## Calculated Fermi velocity and density of states near the Fermi level of crystals that contain lanthanum

Using GPAW 26.7.0 at the MS2 level, we obtain the Fermi velocity and density of states near the Fermi level for 7 crystals that contain lanthanum. The table below summarizes them. A relaxation with PBEsol precedes these calculations and fixes the crystal structures. Unlike the other columns, the mean atomic mass requires no calculation, since the formula determines it.

```
crystal           mean atomic mass (u)  mean Fermi velocity (×10⁵ m/s)  DOS within 0.2 eV of the Fermi level (states/eV per atom)
LaTe (rock salt)                   133                            6.99                                                        0.6
SrLa (Cmmm)                        113                            2.52                                                        1.6
SrLa (WC type)                     113                            2.37                                                        1.6
SrLa (R-3m)                        113                            2.60                                                        1.7
SrLa (CsCl type)                   113                            2.70                                                        1.6
LaGa2 (P6/mmm)                      93                            4.87                                                        0.5
LaCu2 (P6/mmm)                      89                            5.54                                                        0.6
```

On the whole, the density of states near the Fermi level falls as the Fermi velocity rises, although the trend admits exceptions. SrLa (R-3m) and SrLa (WC type) depart from the trend. With a Fermi velocity of 2.60 ×10⁵ m/s, SrLa (R-3m) exceeds SrLa (WC type) (2.37 ×10⁵ m/s), yet the density of states near the Fermi level of SrLa (R-3m), 1.7 states/eV per atom, is higher than that of SrLa (WC type), 1.6 states/eV per atom. LaTe shows the highest Fermi velocity in the table (6.99 ×10⁵ m/s), while SrLa (WC type) shows the lowest (2.37 ×10⁵ m/s).